This table holds the electron affinity and ionisation energy of 10 films with (100) faces. The numbers come from vdW-DF-C09 calculations run in SIESTA 5.4.2. The structures used here come from an earlier relaxation with PBEsol, which is another method.

| crystal | crystal structure | film | electron affinity (eV) | ionisation energy (eV) |
|---|---|---|---|---|
| CuAgS(100) | Cmcm | 5.9 Å | 3.743 | 5.49 |
| Ba2SnPbO6(100) | – | 9 Å, O at the surface | 5.425 | 5.76 |
| SnPb3Te2Se2(100) | C2/m | 7.2 Å | 3.847 | 3.96 |
| AlGa2SbAs2(100) | Pmn2_1 | 6.2 Å | 4.799 | 4.92 |
| RbLiSe(100) | P4/nmm | 6.8 Å | 1.888 | 3.79 |
| VSnO4(100) | Cmmm | 6.5 Å | 6.161 | 6.55 |
| YNbO4(100) | P2_1 | 5.1 Å | 3.980 | 6.66 |
| In2O3(100) | Pbcn | 11.9 Å | 4.963 | 5.95 |
| SiGeO4(100) | P-42_1m | 8.6 Å | 5.605 | 8.39 |
| SrHfO3(100) | I4/mcm | 5.7 Å | 1.225 | 5.10 |

As a rule, a larger electron affinity comes with a higher ionisation energy. There may be exceptions. Take Ba2SnPbO6(100) and YNbO4(100). The electron affinity of Ba2SnPbO6(100) is larger (5.425 eV vs. 3.980 eV), but its ionisation energy is lower (5.76 eV vs. 6.66 eV). This goes against the trend.